For 7 crystals that contain nickel, the maximum atomic spin moment and band gap were calculated with r2SCAN0, using VASP 6.6.1. The results are given in the table below. The crystal structures had been relaxed with r2SCAN before these calculations were run. The mean atomic mass is taken from the formula of each crystal and was not calculated.

| crystal | structure | max. spin moment of an atom (μB) | mean atomic mass (u) | band gap (eV) |
|---|---|---|---|---|
| MgNi2O4 | I4_1/a | 1.00 | 29 | 2.6 |
| CaMgNi4O8 | I-4 | 1.03 | 31 | 2.8 |
| NiSnO3 | R-3 | 1.78 | 45 | 4.6 |
| NiF2 | P4_2/mnm | 1.82 | 32 | 7.9 |
| K4Mg3NiF12 | Im-3m | 1.82 | 26 | 8.7 |
| K2MgNiF6 | P4/mmm | 1.83 | 28 | 7.9 |
| K4MgNi3F12 | Im-3m | 1.84 | 29 | 7.3 |

The band gap ranges from 2.6 eV for MgNi2O4 to 8.7 eV for K4Mg3NiF12. The band gap and the maximum atomic spin moment mostly move in the same direction. A crystal with a larger band gap usually also has a larger maximum atomic spin moment. Comparing K4Mg3NiF12 with K4MgNi3F12 shows an exception. The band gap of K4Mg3NiF12 is larger (8.7 eV against 7.3 eV), while its maximum atomic spin moment is smaller (1.82 μB against 1.84 μB). Of the crystals in the table, 3 contain oxygen. Their mean band gap is 3.3 eV, while the remaining crystals average 8.0 eV.

Not all of these crystals are known to be makeable. Some exist only on paper, and calculations of this kind do not settle the question.